Band gap and lattice parameter a of crystals with the half-Heusler structure that contain bismuth

For this exercise I calculated the band gap and lattice parameter a of 7 crystals with the half-Heusler structure that contain bismuth with PBEsol, running ABINIT 10.8.3, and collected the results in the table below.

| crystal | band gap (eV) | a (Å) |
|---|---|---|
| ScNiBi | 0.2 | 6.17 |
| ZrCoBi | 1.0 | 6.14 |
| YPdBi | 0.0 | 6.63 |
| TiCoBi | 0.9 | 5.96 |
| YPtBi | 0.0 | 6.65 |
| MgCuBi | 0.0 | 6.34 |
| YNiBi | 0.2 | 6.39 |

The largest lattice parameter a in the table belongs to YPtBi (6.65 Å), the smallest to TiCoBi (5.96 Å). Crystals with a larger lattice parameter a mostly have a smaller band gap. There are exceptions, such as ZrCoBi and TiCoBi: ZrCoBi has the larger lattice parameter a (6.14 Å against 5.96 Å), yet its band gap is larger (1.0 eV against 0.9 eV).